# Volume per atom and density for a set of crystals that contain lithium

For 16 crystals that contain lithium, the table gives volume per atom and density. The values come from PBE calculations that I run in GPAW 26.7.0. The mean atomic mass is taken from the formula, not from the calculations.

```
crystal	volume per atom (Å³)	mean atomic mass (u)	density (g/cm³)
Li2GaInI6 (Fm-3m)	42.2	96	3.781
NaLiNb2Se6 (R32)	23.6	69	4.842
Li2Te (antifluorite)	23.1	47	3.388
Li2LaPb (Heusler)	22.7	90	6.594
NaLiTaNbS6 (R3)	20.8	50	3.963
Li2Mg3As2Te (P4/mmm)	20.6	46	3.663
Li6AlIn5 (P3m1)	19.5	54	4.571
Li3AgCl4 (Pm-3m)	19.1	34	2.932
CaLi2Si (Heusler)	17.8	21	1.915
Li3GaIn (R3m)	17.3	41	3.938
Li3Ag (Cu3Au type)	17.0	32	3.140
LiCl (rock salt)	17.0	21	2.071
Li5As (R32)	16.4	18	1.854
Li2ZnGe (F-43m)	14.7	38	4.281
LiTiO3 (P4mm)	11.9	21	2.877
LiVO2 (R-3m)	8.6	22	4.318
```

Of all the crystals here, Li2GaInI6 comes out with the largest volume per atom (42.2 Å³), while LiVO2 has the smallest (8.6 Å³). I see a tendency for the volume per atom to be larger in crystals whose mean atomic mass is higher.

Li2ZnGe and CaLi2Si go against this: Li2ZnGe has the higher mean atomic mass (38 u against 21 u), yet its volume per atom is smaller, 14.7 Å³ against 17.8 Å³. LiVO2 and Li5As break the trend too: LiVO2 has the higher mean atomic mass (22 u against 18 u), yet its volume per atom of 8.6 Å³ is smaller than the 16.4 Å³ of Li5As. The mean volume per atom is 26.3 Å³ among the crystals that contain indium (there are 3) and 17.9 Å³ among the others.

The volumes here come from PBE, which usually overestimates them slightly, so the densities run slightly low.